We calculated density, volume per atom and density of states near the Fermi level for 8 crystals of space group Cm with PBE+D3(BJ) in GPAW 26.7.0, and the results are collected in the table below. The mean atomic mass in the table is not a calculated result. It follows directly from the formula.

\begin{tabular}{lrrrr}
\hline
crystal & density (g/cm³) & volume per atom (Å³) & DOS within 0.2 eV of the Fermi level (states/eV per atom) & mean atomic mass (u) \\
\hline
Hf3Te3Se2S & 7.9 & 26.0 & 0.198 & 123 \\
ZrHfTaSe6 & 7.4 & 22.9 & 0.321 & 103 \\
VBiSe4 & 6.9 & 23.1 & 0.545 & 96 \\
TiSnSe3S & 5.3 & 22.9 & 0.308 & 73 \\
NbWMoS6 & 6.0 & 17.5 & 0.336 & 63 \\
ZrHfNbS6 & 5.0 & 20.3 & 0.335 & 62 \\
NbAsS4 & 4.1 & 20.0 & 0.165 & 49 \\
NbMoO4 & 5.9 & 11.8 & 0.346 & 42 \\
\hline
\end{tabular}

The volume per atom is largest for Hf3Te3Se2S, at 26.0 Å³, and smallest for NbMoO4, at 11.8 Å³. In most cases a higher mean atomic mass goes along with a larger volume per atom. ZrHfTaSe6 goes against this: its mean atomic mass is higher than that of VBiSe4 (103 u against 96 u), yet its volume per atom is smaller (22.9 Å³ against 23.1 Å³).